Table of band gap and mean nearest-neighbour distance, sheets that contain iodine

Scope: 7 sheets that contain iodine. Quantities: band gap and mean nearest-neighbour distance. All were calculated with optB88-vdW in CP2K.

```
crystal             form  band gap (eV)  mean nearest-neighbour distance (Å)
PbI2        single layer            2.6                                3.290
CdI2            4 layers            2.5                                3.050
ZrIN        single layer            0.8                                2.474
ZnGa2P2I2   single layer            1.7                                2.451
ZnAl2P2I2   single layer            1.7                                2.430
ZnAlGaP2I2  single layer            1.7                                2.418
LaYC2I2         2 layers            0.0                                2.313
```

PbI2 has the largest mean nearest-neighbour distance in the table, at 3.290 Å. LaYC2I2 has the smallest, at 2.313 Å. Crystals with a larger band gap mostly have a larger mean nearest-neighbour distance as well. ZnAl2P2I2 and ZrIN go against this. ZnAl2P2I2 has the larger band gap (1.7 eV against 0.8 eV), yet its mean nearest-neighbour distance is smaller: 2.430 Å against 2.474 Å.